The table lists the volume per atom and density of states near the Fermi level of 12 crystals of space group I4/mmm, all calculated with HISS in the unnamed plane-wave code.

| crystal | volume per atom (Å³) | DOS within 0.2 eV of the Fermi level (states/eV per atom) |
|---|---|---|
| Ti6Ta | 17.45 | 1.122 |
| Pt | 15.14 | 0.810 |
| AuPt2 | 15.81 | 0.740 |
| Ir | 14.29 | 0.542 |
| VMo2 | 14.41 | 0.353 |
| ZrNb2CN2 | 11.14 | 0.319 |
| Sc2Al4FeGe2 | 16.68 | 0.316 |
| TiNb2CN2 | 10.35 | 0.250 |
| LiAu8 | 17.05 | 0.228 |
| AgAu3 | 17.52 | 0.215 |
| Hf3C2N | 12.11 | 0.147 |
| WGe2 | 14.71 | 0.083 |

WGe2 has the lowest density of states near the Fermi level of the set and Ti6Ta the highest, with 0.083 states/eV per atom and 1.122 states/eV per atom. Knowing the volume per atom of a crystal here tells little about its density of states near the Fermi level.